Below are the formation energy and density for 9 crystals of two elements. All values come from PBEsol calculations that I ran in the unnamed plane-wave code.

```
crystal  structure  formation energy (eV/atom)  density (g/cm³)
Si3Sn2          Cm                      0.1182              4.2
IrO2      fluorite                     −0.4719             12.7
Na2Li       I4/mcm                      0.0499              0.9
Y3Pt4          R-3                     −1.1710             12.5
Nb7W         Im-3m                     −0.0131             10.1
InCu2       P4/nmm                      0.0450              8.8
Cu2Sn       P4/nmm                     −0.0232              8.8
Cr3P         I-42m                     −0.4059              7.0
Ir4W          I4/m                     −0.1880             22.1
```

Of all entries, Ir4W shows the highest density (22.1 g/cm³), while Na2Li shows the lowest density (0.9 g/cm³). Density and formation energy broadly move in opposite directions. Most crystals with a higher density have a lower formation energy. I find that Nb7W and Cr3P break the tendency. Nb7W has the higher density (10.1 g/cm³ to 7.0 g/cm³), while its formation energy, −0.0131 eV/atom, is higher than that of Cr3P, −0.4059 eV/atom.